We calculated the longitudinal speed of sound, density and lattice parameter a of 8 crystals of space group P2_1 with SevenNet-l3i5, using SevenNet, and collect the values below.

\begin{tabular}{lrrr}
\hline
crystal & longitudinal speed of sound (km/s) & density (g/cm³) & a (Å) \\
\hline
CoPdGe2 & 4.0 & 8.886 & 4.741 \\
CoIrSiGe & 4.5 & 10.889 & 4.630 \\
FeCoSn2 & 4.6 & 9.006 & 5.086 \\
GaCo2As & 4.9 & 8.643 & 4.624 \\
CoIrSi2 & 5.4 & 10.345 & 4.566 \\
NiRuSi2 & 6.4 & 7.255 & 4.594 \\
ScNbO4 & 7.8 & 4.941 & 5.120 \\
NbAlO4 & 8.0 & 4.984 & 4.984 \\
\hline
\end{tabular}

NbAlO4 reaches the highest longitudinal speed of sound in the table (8.0 km/s), while CoPdGe2 has the lowest (4.0 km/s). In most pairs of crystals, the one with the higher longitudinal speed of sound has the lower density. An exception appears between CoIrSi2 (longitudinal speed of sound 5.4 km/s, density 10.345 g/cm³) and CoPdGe2 (longitudinal speed of sound 4.0 km/s, density 8.886 g/cm³). The longitudinal speed of sound is higher for CoIrSi2, but its density is higher. The mean longitudinal speed of sound is 4.7 km/s for the 5 crystals that contain cobalt and 7.4 km/s for the remaining ones.